**Density of states near the Fermi level and maximum atomic spin moment of crystals that contain molybdenum**

The table below gives the density of states near the Fermi level and maximum atomic spin moment of 11 crystals that contain molybdenum. I calculated all values with PBEsol in GPAW. The structures used here had previously been relaxed with PBE.

| crystal | structure | DOS within 0.2 eV of the Fermi level (states/eV per atom) | max. spin moment of an atom (μB) |
|---|---|---|---|
| MnMo3N4 | P2/m | 0.576 | 1.420 |
| Hf3MoSi4 | Pm | 0.533 | 0.316 |
| K2MoBr3Cl3 | R3m | 0.619 | 1.597 |
| TiCrMo2B4 | Amm2 | 0.569 | 0.001 |
| Ti2Mo2CN3 | P3m1 | 0.640 | 0.295 |
| Ca2FeMoBi4 | P-4m2 | 0.690 | 2.456 |
| Cs2MoBr3Cl3 | R3m | 0.740 | 1.594 |
| CoRu2Mo | P-6m2 | 1.149 | 1.339 |
| Co2Mo | cubic Laves | 1.645 | 0.722 |
| AlCo6Mo | P-6m2 | 1.262 | 0.929 |
| Co6WMo | P-6m2 | 1.034 | 0.105 |

No clear trend links the maximum atomic spin moments in the table to the densities of states near the Fermi level. Among these crystals, the density of states near the Fermi level reaches its maximum of 1.645 states/eV per atom for Co2Mo and its minimum of 0.533 states/eV per atom for Hf3MoSi4.